Effective electron mass, minimum direct gap and effective hole mass of crystals of space group Cm

The table below lists the effective electron mass, minimum direct gap and effective hole mass of 14 crystals of space group Cm, as calculated with PBEsol in VASP. The mean atomic mass follows from the formula and is therefore not a calculated result.

\begin{tabular}{lrrrr}
\hline
crystal & electron mass (mₑ) & minimum direct gap (eV) & mean atomic mass (u) & hole mass (mₑ) \\
\hline
Li4SiGeO6 & 0.57 & 4.46 & 18.71 & 2.6 \\
Zr2HfTiO8 & 0.92 & 3.07 & 44.73 & 3.2 \\
Y3ScSi6N8O6 & 0.98 & 2.96 & 28.68 & 1.5 \\
Ti2SnPb3O9 & 1.33 & 2.60 & 65.34 & 0.6 \\
Y3AlN4 & 0.31 & 1.74 & 43.72 & 0.6 \\
NbVMoO8 & 1.03 & 1.57 & 33.44 & 2.1 \\
Ga7As3P4 & 0.07 & 1.15 & 59.77 & 0.2 \\
MgPb3Se2S2 & 0.22 & 1.02 & 108.50 & 0.2 \\
AlGa4As4P & 0.06 & 0.96 & 63.65 & 0.1 \\
GaSb2N3 & 0.84 & 0.88 & 59.21 & 0.7 \\
ZnHgS2 & 0.07 & 0.46 & 82.52 & 0.2 \\
MgZn3Hg2Te6 & 0.05 & 0.39 & 115.60 & 0.1 \\
HfSn3Se2S6 & 0.39 & 0.36 & 73.74 & 0.7 \\
AlGa3SbAs3 & 0.04 & 0.33 & 72.83 & 0.1 \\
\hline
\end{tabular}

In general, a higher mean atomic mass goes together with a smaller minimum direct gap. Ti2SnPb3O9 and GaSb2N3 form an exception: with mean atomic mass values of 65.34 u and 59.21 u, the minimum direct gap of Ti2SnPb3O9 (2.60 eV) is larger than that of GaSb2N3 (0.88 eV).